Table of density, lattice parameter a and electronic permittivity for crystals of space group P6_3mc

I calculated the density, lattice parameter a and electronic permittivity of 6 crystals of space group P6_3mc with PBE+D3(BJ), using the unnamed plane-wave code, and collect the results in the table below.

\begin{tabular}{lrrr}
\hline
crystal & density (g/cm³) & a (Å) & electronic relative permittivity \\
\hline
AlS & 2.289 & 3.54 & 6.00 \\
SiC & 3.240 & 3.07 & 7.07 \\
GaS & 3.928 & 3.59 & 6.54 \\
SnS2 & 4.470 & 3.67 & 7.94 \\
WSeS & 8.797 & 3.22 & 12.45 \\
WTeSe & 9.858 & 3.39 & 15.09 \\
\hline
\end{tabular}

Of the crystals in the table, WTeSe has the highest electronic permittivity, 15.09, and AlS has the lowest, 6.00. I observe a general tendency for the density to be higher in crystals whose electronic permittivity is higher, with some exceptions. The trend breaks down for SiC relative to GaS. Its electronic permittivity is higher, at 7.07 against 6.54, but its density is lower, at 3.240 g/cm³ against 3.928 g/cm³.